Mean nearest-neighbour distance, elastic constant C44, transverse speed of sound and density of crystals that contain tin

The following table reports the mean nearest-neighbour distance, elastic constant C44, transverse speed of sound and density of 8 crystals that contain tin. All values were computed at the PET-OMAD-S level with UPET.

```
crystal     structure  mean nearest-neighbour distance (Å)  C44 (GPa)  transverse speed of sound (km/s)  density (g/cm³)
SnPb3Te3Se     P4/mmm                                 3.10        8.1                              1.59              7.9
CuAuSn         I4/mmm                                 2.67       30.2                              1.59             11.9
SnC         rock salt                                 2.37      126.8                              3.67              8.1
Mg2GeSnP4         I-4                                 2.41       37.0                              2.87              3.2
MgNi2Sn       Heusler                                 2.64       83.1                              2.53              7.6
SiSnC2           P3m1                                 1.98       88.8                              4.47              5.4
AgAuSn         I4/mmm                                 2.78       24.6                              1.33             11.9
Ti6ZnSn         P-6m2                                 2.84       68.1                              3.31              5.9
```

The elastic constant C44 ranges from 8.1 GPa for SnPb3Te3Se to 126.8 GPa for SnC. There is a tendency for the transverse speed of sound to increase along with the elastic constant C44: crystals with a higher elastic constant C44 mostly have a higher transverse speed of sound. An exception is SnC: its elastic constant C44 (126.8 GPa) is higher than that of SiSnC2 (88.8 GPa), yet its transverse speed of sound (3.67 km/s) is lower than that of SiSnC2 (4.47 km/s).